Calculated data: band gaps of 13 crystals that contain caesium. Method: PBEsol. Program: GPAW. Geometries were not relaxed here. They were taken from a relaxation with LDA. The mean atomic mass is not a calculated result. It follows from the formula.

| crystal | structure | band gap (eV) | mean atomic mass (u) |
|---|---|---|---|
| Cs2ZnS2 | Ibam | 2.9 | 79 |
| Cs2TeCl6 | Fm-3m | 2.3 | 67 |
| CsICl2 | R-3m | 2.1 | 83 |
| Cs2MnS2 | Ibam | 0.8 | 77 |
| CsGe3P3 | Pmc2_1 | 0.7 | 63 |
| Cs2Ge2Br3Cl3 | Cm | 0.3 | 76 |
| CsCd4As3 | P4/mmm | 0.2 | 101 |
| Cs2TlNiF6 | Fm-3m | 0.0 | 64 |
| CsHg4As3 | P4/mmm | 0.0 | 145 |
| CsAu4Se3 | P4/mmm | 0.0 | 145 |
| CsLuCuO3 | Imm2 | 0.0 | 70 |
| CsTiSeS | Pmm2 | 0.0 | 73 |
| CsIn4Se3 | P4/mmm | 0.0 | 104 |

The mean band gap is 1.6 eV over the 3 crystals that contain chlorine. Over the others it is 0.5 eV. No clear trend connects mean atomic mass with band gap for these crystals.

Makeability is not shown here. Some entries are crystals that exist only on paper.